For 11 crystals of space group Pm-3m, the density and volume per atom given below were calculated with PBE, using the unnamed plane-wave code. The mean atomic mass given in the table derives from the formula alone.

| crystal | density (g/cm³) | volume per atom (Å³) | mean atomic mass (u) |
|---|---|---|---|
| AlH4 | 1.3 | 7.8 | 6.20 |
| ZnO4 | 4.7 | 9.2 | 25.88 |
| Ga2H3 | 4.3 | 11.0 | 28.49 |
| MnSi6 | 1.7 | 31.1 | 31.92 |
| CaS4 | 2.8 | 20.0 | 33.66 |
| KSi4I3 | 3.6 | 30.9 | 66.52 |
| ZnSe7 | 5.9 | 21.9 | 77.27 |
| LiAg4 | 5.3 | 27.5 | 87.68 |
| NbCd3Rh | 7.2 | 24.6 | 106.61 |
| Ba4N | 4.5 | 41.4 | 112.67 |
| YTl3Pb | 7.7 | 39.3 | 181.85 |

Of the crystals listed, Ba4N has the largest volume per atom (41.4 Å³) and AlH4 the smallest (7.8 Å³). In general, the mean atomic mass is higher where the volume per atom is larger. MnSi6 departs from this tendency: its volume per atom is larger than that of ZnSe7 (31.1 Å³ against 21.9 Å³), yet its mean atomic mass is lower (31.92 u against 77.27 u).

The volumes here were calculated with PBE, which typically yields values slightly above the measured ones and hence slightly low densities.